This table gives calculated values, not measured ones: the bulk modulus, static permittivity and elastic constant C13 of 8 crystals of four elements, obtained with r2SCAN in the unnamed code.

```
crystal,structure,bulk modulus (GPa),static relative permittivity,C13 (GPa)
Zn2AlAgTe4,I-42m,48.7,10.26,40
YAlInN3,P3m1,195.4,40.27,95
YScGaN3,P3m1,196.9,50.11,96
ScAl2InN4,P3m1,169.6,10.46,116
Mg2GaAgSe4,I-42m,52.9,8.03,46
ZnBe3SeS3,R3m,85.6,7.89,41
ScAlGa2N4,P-42m,182.7,10.37,149
ScAlIn2N4,P-42m,157.3,10.99,133
```

A higher bulk modulus tends to go with a higher static permittivity in this table. The tendency does not hold between ZnBe3SeS3 and Zn2AlAgTe4: the bulk modulus is 85.6 GPa for ZnBe3SeS3 and 48.7 GPa for Zn2AlAgTe4, but the static permittivity is 7.89 for ZnBe3SeS3 and 10.26 for Zn2AlAgTe4, so ZnBe3SeS3 has the lower static permittivity. For the 5 crystals that contain nitrogen, the mean static permittivity comes to 24.44. The remaining crystals average 8.73. The highest static permittivity belongs to YScGaN3 (50.11), the lowest to ZnBe3SeS3 (7.89).